For 10 point defects in crystals that contain nitrogen, maximum gap near the Fermi level, distance to the site's neighbours and change in volume per atom were calculated with PBE in VASP 6.6.1. The table sums up what came out.

| crystal | crystal structure | defect | max. gap near the Fermi level (eV) | mean distance to neighbours (Å) | change in volume (%) |
|---|---|---|---|---|---|
| BaSiN2 | Cmce | C-doped, cell of 32 atoms | 2.12 | 1.8370 | 0.869 |
| ScAl2InN4 | I-4 | Ge-doped, cell of 32 atoms | 2.26 | 2.0197 | −0.998 |
| Ti3N2O3 | Cm | 16.7% Nb | 1.60 | 2.0484 | 2.066 |
| Si2GeN4 | Pm | 12.5% Sb | 1.68 | 2.0681 | 4.553 |
| HfAlN2F | P-6m2 | 25% Zn | 1.65 | 2.1038 | 1.971 |
| Al2GaInN4 | Pm | Sn-doped, cell of 32 atoms | 1.25 | 2.1333 | 2.613 |
| Sc3Al2N5 | R-3m | 11.1% Hf | 0.40 | 2.2011 | 0.132 |
| Sc2InN3 | I4/mmm | O-doped, cell of 30 atoms | 0.69 | 2.3545 | 0.027 |
| Y3SiBrN4 | P-43m | Hf-doped, cell of 36 atoms | 1.61 | 2.3714 | −0.999 |
| AlGa2In3N6 | Cm | S-doped, cell of 36 atoms | 0.48 | 2.3742 | 3.727 |

The change in volume per atom is largest for Si2GeN4 with 12.5% Sb, at 4.553 %, and smallest for Hf-doped Y3SiBrN4, at −0.999 %. We could not find any clear link between change in volume per atom and maximum gap near the Fermi level in these results. If we split the table, the 3 crystals that contain scandium come to −0.280 % on average for change in volume per atom, and the remaining ones to 2.114 %.